**Data on degrees of spin polarisation near the Fermi level for crystals of two elements**

Calculations with LDA in CP2K 2026.2 gave the degrees of spin polarisation near the Fermi level shown here for 10 crystals of two elements. The crystal structures were relaxed beforehand with PBEsol. The mean atomic mass derives from the composition alone and was not part of the calculations.

| crystal | structure | degree of spin polarisation (%) | mean atomic mass (u) |
|---|---|---|---|
| CrSn2 | P6_422 | 7.1 | 96.5 |
| La2Co3 | Cmce | 31.9 | 90.9 |
| Mn2Sb | P4/nmm | 37.9 | 77.2 |
| MnGa4 | Im-3m | 47.1 | 66.8 |
| GaFe | P2_13 | 49.2 | 62.8 |
| Fe5Ni3 | C222 | 58.6 | 56.9 |
| MnP | Pnma | 43.5 | 43.0 |
| CrO2 | P4_2/mnm | 100.0 | 28.0 |
| VO2 | rutile | 75.1 | 27.6 |
| CrB2 | P6/mmm | 57.8 | 24.5 |

Across the table, the degree of spin polarisation near the Fermi level ranges from 7.1 % for CrSn2 to 100.0 % for CrO2. The table shows a tendency for the mean atomic mass to be lower in crystals whose degree of spin polarisation near the Fermi level is higher. The tendency does not hold in every case. Compare GaFe and MnP: the former has the higher degree of spin polarisation near the Fermi level (49.2 % against 43.5 %), but its mean atomic mass is higher (62.8 u against 43.0 u).